# Table of minimum direct gaps for crystals of space group R32

Here we collect the minimum direct gaps of 8 crystals of space group R32. The values come from calculations with revTPSS, run in VASP 6.6.1. The geometries come from an earlier relaxation with PBEsol. The mean atomic mass comes from the chemical formula, not from the calculations.

| crystal | mean atomic mass (u) | minimum direct gap (eV) |
|---|---|---|
| KLiBi2O6 | 56 | 0.326 |
| AlInO3 | 38 | 2.941 |
| SrZrAl2O6 | 33 | 3.737 |
| AlGaO3 | 29 | 4.267 |
| LaCo3B4O12 | 28 | 1.164 |
| LaSc3B4O12 | 25 | 4.718 |
| ScAlO3 | 24 | 4.738 |
| KBe2BO3F2 | 17 | 6.588 |

In most cases, a larger minimum direct gap comes with a lower mean atomic mass. SrZrAl2O6 and LaCo3B4O12 go against this trend. SrZrAl2O6 has the larger minimum direct gap of the two, 3.737 eV against 1.164 eV. Yet its mean atomic mass is higher: 33 u against 28 u. The minimum direct gap ranges from 0.326 eV for KLiBi2O6 to 6.588 eV for KBe2BO3F2.

Some of these crystals exist only on paper. Calculations of this kind do not show which of them can be made.